For 12 films with (100) faces, the ionisation energy, band gap and electron affinity listed here come from calculations with TPSS, carried out in VASP. Before these calculations, the crystal structures had been relaxed with a different method, PBEsol.

```
crystal           crystal structure    film  ionisation energy (eV)  band gap (eV)  electron affinity (eV)
GaInO3(100)                    C2/m  12.7 Å                   6.691            2.0                    4.69
Al3Ga2As3P2(100)               Imm2   5.9 Å                   5.271            0.2                    5.04
MgSiN2(100)                  Pna2_1  13.2 Å                   4.753            2.4                    2.36
Ga2InN3(100)                 Cmc2_1  14.9 Å                   5.999            1.2                    4.81
SnSiO4(100)                  Pmn2_1   8.9 Å                   6.391            0.7                    5.68
HfTiO4(100)                  Pmn2_1   5.8 Å                   7.622            4.3                    3.34
BaSrZr2O6(100)                I-42m  11.6 Å                   5.792            3.7                    2.14
Al2BSbAs2(100)                 Imm2   7.8 Å                   5.266            0.8                    4.50
Ga3In2As4P(100)               I-4m2   8.2 Å                   4.907            1.0                    3.88
In2Te5(100)                    I4/m  12.0 Å                   5.424            1.1                    4.32
HgCdTe2(100)                 Pmn2_1   6.9 Å                   5.284            1.6                    3.68
ZrTiO4(100)                    Pmma   7.8 Å                   6.676            2.5                    4.15
```

The electron affinity and the band gap tend to pull in opposite directions: where the electron affinity is larger, the band gap is usually smaller. The comparison between GaInO3(100) and Ga3In2As4P(100) breaks the pattern. The electron affinity is 4.69 eV for GaInO3(100) and 3.88 eV for Ga3In2As4P(100), but the band gap of GaInO3(100), 2.0 eV, is larger than the 1.0 eV found for Ga3In2As4P(100).

Also at odds with the trend are Ga2InN3(100) and Al2BSbAs2(100). The electron affinity of Ga2InN3(100) is larger (4.81 eV against 4.50 eV for Al2BSbAs2(100)), and yet Al2BSbAs2(100) shows a band gap of 0.8 eV while that of Ga2InN3(100) is 1.2 eV, so it is Ga2InN3(100) whose band gap is larger. Among the 3 entries that contain arsenic, the mean band gap is 0.7 eV, while for the others it is 2.2 eV. The largest band gap in the table belongs to HfTiO4(100), at 4.3 eV, while Al3Ga2As3P2(100) sits at the other end with 0.2 eV.